### Results for crystals of space group P4/mmm: elastic constant C13, elastic constant C12 and formation energy

The table lists elastic constant C13, elastic constant C12 and formation energy for 9 crystals of space group P4/mmm, calculated with PET-OMat-S in UPET.

```
crystal   C13 (GPa)  C12 (GPa)  formation energy (eV/atom)
VWN2            177     391.50                      -0.448
TiMoN2          151     298.74                      -0.936
HfCrC2          111     174.83                      -0.214
Fe6SiGe         143     135.02                      -0.179
MnCo3           125     128.56                       0.029
TaAl3Ni2        139      95.45                      -0.530
Mg2Mn6CN         58      50.50                      -0.134
Cd7Ge            38      28.09                       0.060
Mg4As2S          24      23.33                      -0.547
```

There is a general tendency for a higher elastic constant C12 to go with a higher elastic constant C13. The tendency does not hold for HfCrC2 and TaAl3Ni2. Although the elastic constant C12 of HfCrC2 is higher (174.83 GPa compared with 95.45 GPa), its elastic constant C13 of 111 GPa is lower than the 139 GPa of TaAl3Ni2. The highest elastic constant C13 in the table belongs to VWN2 (177 GPa), the lowest to Mg4As2S (24 GPa).